The following table reports calculated longitudinal speed of sound and Fermi velocity for 15 crystals that contain platinum, obtained with PBEsol in the unnamed code.

```
crystal                longitudinal speed of sound (km/s)  mean Fermi velocity (×10⁵ m/s)
YPtSn (half-Heusler)                                  4.0                           2.910
AgPt (P4/mmm)                                         4.0                           5.489
PdPtSn2 (P-3m1)                                       4.1                           8.981
ZnAgPt2 (Pmmm)                                        4.1                           7.970
Cu2AgPt (P4mm)                                        4.3                           8.007
PdPt3 (Cu3Au type)                                    4.3                           3.093
ZnPt (P4/mmm)                                         4.4                          11.412
GaAgPtRu (F-43m)                                      4.5                           3.357
GaPt3 (Cu3Au type)                                    4.5                           3.544
PtWGe2 (Heusler)                                      4.6                           6.614
AlPt3 (Cu3Au type)                                    4.8                           3.856
Pt3Re (I4/mmm)                                        5.0                           5.215
PtIrSi (half-Heusler)                                 5.0                          10.629
NbPtIrRu (P4mm)                                       5.2                           4.030
Be2PtRu (P4/mmm)                                      5.7                           4.950
```

Separating the 3 crystals that contain ruthenium from the rest gives mean values of the longitudinal speed of sound of 5.1 km/s and 4.4 km/s, respectively. Within this set, the longitudinal speed of sound and the Fermi velocity show no clear relation to each other.